Calculated with PBE in GPAW, the Fermi velocity and density of states near the Fermi level of 15 crystals that contain rhodium are collected in the table below. All calculations start from structures relaxed with PBEsol.

```
crystal    structure  mean Fermi velocity (×10⁵ m/s)  DOS within 0.2 eV of the Fermi level (states/eV per atom)
RhBi       NiAs type                            6.40                                                      0.601
NiRh2Ru         P3m1                            3.12                                                      1.439
CoRh            Cmcm                            2.13                                                      1.437
RhTe       NiAs type                            5.10                                                      0.614
PdRh          P4/mmm                            3.55                                                      1.759
CoRh            P3m1                            3.01                                                      1.257
FeRh       CsCl type                            3.04                                                      1.046
HfRh3     Cu3Au type                            4.42                                                      0.853
LiAl2Rh      Heusler                            8.18                                                      0.370
TaAlRhRu        P4mm                            4.26                                                      0.582
AlRh3          P-6m2                            2.98                                                      1.204
Al2PtRh       P4/mmm                            6.11                                                      0.402
PtRh            R-3m                            4.30                                                      1.683
CdRh       NiAs type                            4.84                                                      0.787
FeNiPdRh        Pmmm                            3.42                                                      0.785
```

Density of states near the Fermi level ranges from 0.370 states/eV per atom for LiAl2Rh to 1.759 states/eV per atom for PdRh. In most cases, the crystals whose Fermi velocity is higher have a lower density of states near the Fermi level.

Against the tendency, PdRh has a higher Fermi velocity than AlRh3 (3.55 ×10⁵ m/s against 2.98 ×10⁵ m/s) and still a density of states near the Fermi level that is higher, 1.759 states/eV per atom against 1.204 states/eV per atom. TaAlRhRu and PtRh have nearly the same Fermi velocity (4.26 ×10⁵ m/s and 4.30 ×10⁵ m/s) but clearly different density of states near the Fermi level, 0.582 states/eV per atom against 1.683 states/eV per atom.